**Selected crystals of space group P2_1/c and their calculated maximum atomic spin moment, band gap on the k-point mesh and formation energy**

For 12 crystals of space group P2_1/c, the maximum atomic spin moment, band gap on the k-point mesh and formation energy given here were obtained from calculations with PBE+U, performed in VASP 6.6.1. Zero stands for any gap under 0.1 eV. The mean atomic mass requires no calculation of the crystal, since it is fixed by the chemical formula.

| crystal | max. spin moment of an atom (μB) | mean atomic mass (u) | gap on the k-point mesh (eV) | formation energy (eV/atom) |
|---|---|---|---|---|
| Gd2Te2O | 6.9 | 117.14 | 1.48 | -2.37 |
| Gd2S2O | 6.9 | 78.92 | 2.50 | -2.91 |
| Gd2ZnPtO6 | 6.8 | 67.10 | 1.68 | -2.60 |
| FeSO3F | 4.3 | 25.82 | 2.13 | -1.85 |
| FeSeO3F | 4.3 | 33.64 | 2.73 | -1.71 |
| FeTeO3F | 4.3 | 41.74 | 2.63 | -1.86 |
| Zn3FeGe2O8 | 3.8 | 37.52 | 1.29 | -1.87 |
| Zn3FeSi2O8 | 3.8 | 31.15 | 2.27 | -2.34 |
| Rb2KCrO3 | 2.8 | 44.29 | 1.25 | -1.71 |
| CoTeO4 | 2.7 | 41.75 | 0.47 | -1.46 |
| La2CoRuO6 | 2.6 | 53.38 | 0.00 | -2.68 |
| VCuSb2O6 | 0.0 | 45.40 | 0.92 | -1.72 |

The values of the band gap on the k-point mesh span the interval between 0.00 eV, found for La2CoRuO6, and 2.73 eV, found for FeSeO3F. Crystals with a larger band gap on the k-point mesh generally have a larger maximum atomic spin moment as well, although the relation is not strict. FeSeO3F and Gd2Te2O do not follow the tendency. The band gap on the k-point mesh is 2.73 eV for FeSeO3F and 1.48 eV for Gd2Te2O, so larger for FeSeO3F, while the maximum atomic spin moment of FeSeO3F (4.3 μB) is smaller than that of Gd2Te2O (6.9 μB).

Whether each of these crystals can be made is not settled by calculations of this type, and some have so far been described only on paper.